## Computed minimum direct gap and volume per atom for crystals of space group Pm

The table lists the minimum direct gap and volume per atom of 9 crystals of space group Pm, calculated with r2SCAN in VASP.

| crystal | minimum direct gap (eV) | volume per atom (Å³) |
|---|---|---|
| Mg2BeCd2HgSe6 | 1.5 | 25.881 |
| MgCdGe2O4 | 1.9 | 14.207 |
| AlInB2N4 | 1.3 | 10.262 |
| MgCdSn2O4 | 1.4 | 16.659 |
| MgCdPb2O4 | 2.5 | 18.317 |
| AlGaIn4Sb6 | 0.2 | 33.119 |
| Si5SnN8 | 3.7 | 11.299 |
| Si5Sn3 | 0.5 | 25.247 |
| K2GeSnBr6 | 3.2 | 35.204 |

AlGaIn4Sb6 marks the lower end of the minimum direct gap values with 0.2 eV, and Si5SnN8 the upper end with 3.7 eV. In this table, the minimum direct gap and the volume per atom show no clear relation.